Log entry: formation energy, effective electron mass and maximum zone-centre phonon frequency without LO shift of crystals of 5 elements

This entry collects 9 crystals of 5 elements. For each one I list the formation energy, effective electron mass and maximum zone-centre phonon frequency without LO shift, calculated in the unnamed code at the PBEsol level.

| crystal | structure | formation energy (eV/atom) | electron mass (mₑ) | max. phonon at Γ, no LO shift (cm⁻¹) |
|---|---|---|---|---|
| BaSrZrPbO6 | Pmmm | −2.539 | 0.3 | 752.8 |
| BaSrHfSnO6 | P4_2/mmc | −2.860 | 0.3 | 815.3 |
| ZnAu2SiSe2S2 | C2 | −0.281 | 0.2 | 452.9 |
| ZnCuAgGeS4 | I-4 | −0.427 | 0.1 | 361.6 |
| SiGeSnPbO8 | Imm2 | −1.658 | 0.2 | 769.0 |
| ZnAl3GaCdO8 | R3m | −2.380 | 0.3 | 789.3 |
| BaInBO3F2 | P-62c | −2.708 | 0.5 | 1263.7 |
| BaSrZrTiO6 | Pmmm | −3.281 | 0.6 | 782.5 |
| Zn2Pb2TeSe2S | P3m1 | −0.386 | 0.4 | 288.6 |

ZnAu2SiSe2S2 has the highest formation energy in the table (−0.281 eV/atom), and BaSrZrTiO6 has the lowest formation energy (−3.281 eV/atom). The formation energy and the maximum zone-centre phonon frequency without LO shift tend to move in opposite directions in this table, although a few rows break the pattern. I note BaInBO3F2 as an exception. Against BaSrZrTiO6, it has the higher formation energy (−2.708 eV/atom against −3.281 eV/atom), while its maximum zone-centre phonon frequency without LO shift is higher (1263.7 cm⁻¹ against 782.5 cm⁻¹). I split the table: the 3 crystals that contain sulfur average −0.365 eV/atom in formation energy, the remaining ones −2.571 eV/atom.